## Calculated minimum direct gap and surface energy of films with (100) faces

The table below lists the minimum direct gap and surface energy of 16 films with (100) faces. All values were calculated with LDA in GPAW.

<table>
<tr><th>crystal</th><th>crystal structure</th><th>film</th><th>minimum direct gap (eV)</th><th>surface energy (J/m²)</th></tr>
<tr><td>TiO2(100)</td><td>Pbcn</td><td>6.8 Å</td><td>2.57</td><td>1.6</td></tr>
<tr><td>InHO2(100)</td><td>Pmn2_1</td><td>8.1 Å</td><td>1.64</td><td>1.5</td></tr>
<tr><td>SnSiO4(100)</td><td>P-42_1m</td><td>8.9 Å</td><td>1.95</td><td>1.4</td></tr>
<tr><td>ZrO2(100)</td><td>P4_2/nmc</td><td>7.1 Å</td><td>3.52</td><td>1.4</td></tr>
<tr><td>Al3AsP2(100)</td><td>Imm2</td><td>5.8 Å</td><td>0.50</td><td>1.1</td></tr>
<tr><td>Si2Ge3C(100)</td><td>Imm2</td><td>3.6 Å</td><td>1.15</td><td>1.0</td></tr>
<tr><td>GaAlP2(100)</td><td>Pmn2_1</td><td>3.8 Å</td><td>2.12</td><td>0.8</td></tr>
<tr><td>NaAlSi(100)</td><td>P4/nmm</td><td>4.1 Å</td><td>0.32</td><td>0.8</td></tr>
<tr><td>Li2LuCl5(100)</td><td>I4/m</td><td>4.0 Å</td><td>1.92</td><td>0.7</td></tr>
<tr><td>In3SbAsP(100)</td><td>Imm2</td><td>8.6 Å</td><td>0.60</td><td>0.6</td></tr>
<tr><td>Ag2HgSiTe4(100)</td><td>I-42m</td><td>9.3 Å</td><td>0.63</td><td>0.5</td></tr>
<tr><td>Cd2SeS(100)</td><td>Pmn2_1</td><td>4.2 Å</td><td>2.15</td><td>0.4</td></tr>
<tr><td>Sc2GeTe2Se2(100)</td><td>Imm2</td><td>5.6 Å</td><td>1.06</td><td>0.3</td></tr>
<tr><td>Li2Bi2Se3S(100)</td><td>Imm2</td><td>5.6 Å</td><td>0.89</td><td>0.3</td></tr>
<tr><td>KAuCl4(100)</td><td>I4/mcm</td><td>10.6 Å</td><td>1.43</td><td>0.2</td></tr>
<tr><td>CO2(100)</td><td>P4_12_12</td><td>4.0 Å</td><td>4.50</td><td>-0.2</td></tr>
</table>

Of all the crystals in the table, TiO2(100) has the highest surface energy, 1.6 J/m², and CO2(100) has the lowest, -0.2 J/m². If you compare the surface energy with the minimum direct gap, no clear pattern shows up in this table. The crystals that contain selenium, 3 in all, have a mean surface energy of 0.3 J/m², while the other crystals have a mean of 0.9 J/m².